This section collects the volume per atom and lattice parameter b of 6 crystals of space group Pnma that contain hydrogen. Every value was obtained from PET-OMat-S calculations carried out in UPET 0.3.1.

```
crystal  volume per atom (Å³)   b (Å)
MgH2                      8.3  3.1872
YbH2                     10.3  3.3472
CaH2                     11.9  3.5803
SrH2                     14.9  3.8603
PbHBrO                   20.0  4.1460
BaH2                     18.8  4.1730
```

Sorting the crystals by volume per atom reveals a general tendency for the lattice parameter b to be larger where the volume per atom is larger. A counterexample is provided by PbHBrO, whose volume per atom of 20.0 Å³ is larger than the 18.8 Å³ of BaH2, while its lattice parameter b of 4.1460 Å is smaller than that of BaH2, which is 4.1730 Å. At 20.0 Å³, the volume per atom of PbHBrO is largest among these crystals, and at 8.3 Å³, that of MgH2 is smallest.